Computed minimum direct gap, formation energy and lattice parameter c for selected crystals of space group I-4m2

For this exercise, the minimum direct gap, formation energy and lattice parameter c of 6 crystals of space group I-4m2 were calculated with MS2, using GPAW, and collected in the table below.

| crystal | minimum direct gap (eV) | formation energy (eV/atom) | c (Å) |
|---|---|---|---|
| Al2GaP3 | 2.3 | -0.6513 | 16.427 |
| Al3SbAs2 | 1.7 | -0.4459 | 17.519 |
| Cd2PbSe3 | 1.2 | -0.4403 | 19.477 |
| ZnCd2Se3 | 1.1 | -0.5931 | 18.033 |
| GaB2P3 | 1.0 | -0.2761 | 14.979 |
| Ga3SbAs2 | 0.4 | -0.2407 | 17.397 |

Of all entries, Ga3SbAs2 had the highest formation energy (-0.2407 eV/atom) and Al2GaP3 the lowest formation energy (-0.6513 eV/atom). The table showed a tendency for the formation energy to be lower in crystals whose minimum direct gap was larger. For Al3SbAs2 compared with ZnCd2Se3, the tendency was reversed. The minimum direct gap was 1.7 eV against 1.1 eV, while the formation energy was -0.4459 eV/atom against -0.5931 eV/atom, so Al3SbAs2 had the larger minimum direct gap and still the higher formation energy.